With MS2 in VASP, we calculate the minimum direct gap and electron affinity of 9 films that contain tin and list them below. r2SCAN supplies the relaxed structures on which these calculations rest.

```
crystal,crystal structure,film,minimum direct gap (eV),electron affinity (eV)
GeSnO4(001),I4_1/a,8.0 Å,1.73,6.434
HfSnO4(100),Cmmm,16.9 Å,1.78,5.813
SnO2(0001),P3_221,8.3 Å,2.18,5.475
HfSnS4(110),Imma,10.4 Å,1.43,4.981
SnS2(110),I-42d,13.6 Å,1.95,4.795
Zn2SnO4(010),Pbam,14.6 Å,1.55,4.716
GeSnSb2Te5(010),Cm,12.4 Å,0.59,4.019
Si2GeSn(11-20),R3m,"10.3 Å, H-capped",1.40,3.383
SiSn(11-20),wurtzite,"6.3 Å, H-capped",2.67,2.956
```

We see no clear link between the electron affinity and the minimum direct gap here. The minimum direct gap ranges from 0.59 eV for GeSnSb2Te5(010) to 2.67 eV for SiSn(11-20). Splitting the table, we find a mean minimum direct gap of 1.24 eV among the 3 crystals that contain germanium and 1.93 eV among the remaining ones.